Below are calculated values of change in volume per atom and distance to the site's neighbours for 9 point defects in crystals that contain molybdenum. The calculations used EAM in LAMMPS.

<table>
<tr><th>crystal</th><th>crystal structure</th><th>defect</th><th>change in volume (%)</th><th>mean distance to neighbours (Å)</th></tr>
<tr><td>W2Mo</td><td>I4/mmm</td><td>Fe-doped, cell of 27 atoms</td><td>-0.8</td><td>2.708</td></tr>
<tr><td>NiMo</td><td>P4/mmm</td><td>12.5% W, +1.6% biaxial strain in the (001) plane</td><td>-0.4</td><td>2.658</td></tr>
<tr><td>TaWMo2</td><td>Cmm2</td><td>11.1% Ti</td><td>-0.1</td><td>2.782</td></tr>
<tr><td>W4Mo</td><td>R-3m</td><td>Ti-doped, cell of 35 atoms</td><td>0.3</td><td>2.747</td></tr>
<tr><td>Mo</td><td>bcc</td><td>12.5% W</td><td>0.4</td><td>2.732</td></tr>
<tr><td>TaMo</td><td>CsCl type</td><td>Zr-doped, cell of 32 atoms</td><td>0.6</td><td>2.828</td></tr>
<tr><td>WMo4</td><td>C2/m</td><td>12.5% Ta</td><td>1.2</td><td>2.738</td></tr>
<tr><td>W5Mo</td><td>Cmmm</td><td>20% Ta</td><td>1.9</td><td>2.779</td></tr>
<tr><td>WMo2</td><td>C2/m</td><td>6.25% Pb</td><td>3.4</td><td>2.850</td></tr>
</table>

Of all entries, WMo2 with 6.25% Pb shows the largest distance to the site's neighbours (2.850 Å). The smallest distance to the site's neighbours belongs to NiMo with 12.5% W (2.658 Å). A larger distance to the site's neighbours usually goes with a larger change in volume per atom here. This is a tendency, not a strict rule.

Compare TaWMo2 with 11.1% Ti with WMo4 with 12.5% Ta. The distance to the site's neighbours of TaWMo2 with 11.1% Ti is larger, at 2.782 Å versus 2.738 Å. Its change in volume per atom, at -0.1 % versus 1.2 %, is smaller all the same. TaWMo2 with 11.1% Ti and W5Mo with 20% Ta match closely in distance to the site's neighbours (2.782 Å, 2.779 Å). Their change in volume per atom values of -0.1 % and 1.9 % do not.